### Computed elastic constant C44, shear modulus and elastic constant C12 of crystals that contain silicon

The table covers 9 crystals that contain silicon. Their elastic constant C44, shear modulus and elastic constant C12 were not measured but calculated, using PBE+D3(BJ) as implemented in VASP.

| crystal | structure | C44 (GPa) | shear modulus (GPa) | C12 (GPa) |
|---|---|---|---|---|
| HfSiSe | P4/nmm | 100.0 | 84.3 | 76.64 |
| V2MoSiO10 | P-4 | 24.9 | 33.6 | -1.60 |
| HfSiO | P4/nmm | 102.8 | 119.4 | 116.67 |
| Mg2SiSe6S | R3 | 11.9 | 18.9 | 25.57 |
| SiGeS4 | P-4m2 | 12.1 | 19.6 | -5.58 |
| SiPbS4 | P-4m2 | 11.1 | 15.6 | 0.78 |
| SiS2 | I-42d | 40.3 | 21.9 | -1.96 |
| CdSiN2 | R3m | 48.1 | 60.6 | 94.16 |
| ZrSiTe | P4/nmm | 67.7 | 60.6 | 50.24 |

The elastic constant C12 was highest for HfSiO and lowest for SiGeS4, with values of 116.67 GPa and -5.58 GPa. In most pairs of crystals, the one with the higher shear modulus also had the higher elastic constant C12. V2MoSiO10 and Mg2SiSe6S did not fit this. The shear modulus of V2MoSiO10 was higher (33.6 GPa against 18.9 GPa), but its elastic constant C12, -1.60 GPa, was lower than the 25.57 GPa of Mg2SiSe6S. Another exception was found for SiGeS4, which had a higher shear modulus than SiPbS4 (19.6 GPa and 15.6 GPa) but an elastic constant C12 that was lower (-5.58 GPa and 0.78 GPa).